Density, band gap, formation energy and volume per atom of crystals that contain magnesium

The table lists the density, band gap, formation energy and volume per atom of 14 crystals that contain magnesium, calculated with PBEsol in VASP 6.6.1.

```
crystal             density (g/cm³)  band gap (eV)  formation energy (eV/atom)  volume per atom (Å³)
Mg2Zn2Te3S (Pm)                4.42            0.5                     -0.6301                 27.94
MgCd3 (Cu3Au type)             7.30            0.0                     -0.0668                 20.57
MgBe3Ge4P8 (C2)                3.32            0.9                     -0.2407                 18.41
Mg5SeS4 (C2/m)                 3.05            2.4                     -1.4382                 17.92
MgHgO2 (R3m)                   7.42            0.0                     -1.4250                 14.37
Mg3BiAs (C2/m)                 4.86            0.2                     -0.3880                 24.39
LuMgGa3In3 (P-4m2)             7.55            0.0                     -0.2056                 20.69
Mg2CoAg (P4/mmm)               5.80            0.0                      0.0160                 15.41
Sr4MgTi3O10 (Cm)               4.41            0.0                     -2.9656                 14.20
MgZnBeTe3 (P3m1)               4.82            1.8                     -0.4656                 27.65
Mg2Au3 (P-3m1)                10.84            0.0                     -0.3866                 19.58
Mg5Te2Se2S (Imm2)              3.36            1.9                     -1.0720                 28.01
Mg6ScAl2GaO12 (Pm)             3.42            3.2                     -2.7053                 11.18
RbLiMgF4 (P4/mmm)              3.07            5.5                     -3.0064                 14.88
```

A higher density tends to go with a smaller band gap. Not all crystals follow this. Mg3BiAs has a higher density than Sr4MgTi3O10 (4.86 g/cm³ against 4.41 g/cm³) but a larger band gap (0.2 eV against 0.0 eV). Similar density does not mean similar band gap: Mg5SeS4 and RbLiMgF4 have 3.05 g/cm³ and 3.07 g/cm³, but 2.4 eV and 5.5 eV.

As usual for PBEsol, the calculated band gaps are likely smaller than measured.